## Results for point defects in crystals that contain platinum: change in volume per atom and distance to the site's neighbours

Here the calculated change in volume per atom and distance to the site's neighbours are shown for 10 point defects in crystals that contain platinum. The values come from PBE calculations carried out in Quantum ESPRESSO 7.5.

```
crystal      crystal structure                      defect  change in volume (%)  mean distance to neighbours (Å)
In3Pt2Sn                   R3m                    8.33% Ag                 -0.99                           2.8444
BaPtP                    P2_13                     12.5% K                 -0.48                           3.6898
RbKPt4Se6                  R3m  Pd-doped, cell of 24 atoms                 -0.04                           2.5558
Al2Pt             antifluorite  Ga-doped, cell of 24 atoms                  0.11                           2.5952
ScPt3               Cu3Au type  Zr-doped, cell of 32 atoms                  0.34                           2.8346
Pt3IrSi2Ge2                 Pm                      25% As                  0.83                           2.7172
AuPtSn4                   R-3m  Bi-doped, cell of 24 atoms                  0.97                           3.1921
AlPt3               Cu3Au type  In-doped, cell of 32 atoms                  1.31                           2.8359
PdPt3               Cu3Au type                      25% Cd                  1.47                           2.8284
TiPtSi2                 Pmn2_1                      25% Ge                  2.07                           2.6370
```

The largest change in volume per atom in the table belongs to TiPtSi2 with 25% Ge (2.07 %), and the smallest to In3Pt2Sn with 8.33% Ag (-0.99 %). In this table, the distance to the site's neighbours and the change in volume per atom show no clear relation to each other. The crystals In3Pt2Sn with 8.33% Ag and Zr-doped ScPt3 have nearly the same distance to the site's neighbours, 2.8444 Å and 2.8346 Å, but clearly different values of the change in volume per atom, -0.99 % and 0.34 %.